## Crystals that contain germanium: calculated transverse speed of sound and shear modulus

The transverse speed of sound and shear modulus given here for 14 crystals that contain germanium are results of LDA calculations run in CP2K.

| crystal | transverse speed of sound (km/s) | shear modulus (GPa) |
|---|---|---|
| Si5GeSn2 (Amm2) | 3.535 | 51.3 |
| GeTe (R3m) | 2.315 | 34.3 |
| Ge3SnTe4 (C2/m) | 2.466 | 40.0 |
| Si6GeSn (Cm) | 4.058 | 58.0 |
| Fe3Ge2 (P-6m2) | 3.154 | 81.6 |
| Ge3Se2S (Immm) | 3.135 | 55.0 |
| GeS (rock salt) | 3.521 | 58.2 |
| GeSn3 (P2/m) | 2.243 | 29.7 |
| Si2Ge2SnC (Imm2) | 3.752 | 70.6 |
| Ge4TeSe3 (R3m) | 2.352 | 33.1 |
| Si5Ge2C (P-42m) | 4.502 | 72.9 |
| GeTe (rock salt) | 2.738 | 48.8 |
| Si2Ge3Pb (Imm2) | 2.889 | 48.3 |
| SiGe2Sn (Pmm2) | 3.011 | 46.2 |

The transverse speed of sound and the shear modulus tend to rise together across the table. Compared with Fe3Ge2, Si6GeSn goes against the tendency. Its transverse speed of sound is higher (4.058 km/s against 3.154 km/s), but its shear modulus is lower (58.0 GPa against 81.6 GPa). Although Fe3Ge2 and Ge3Se2S are close in transverse speed of sound (3.154 km/s against 3.135 km/s), their shear moduli are 81.6 GPa and 55.0 GPa.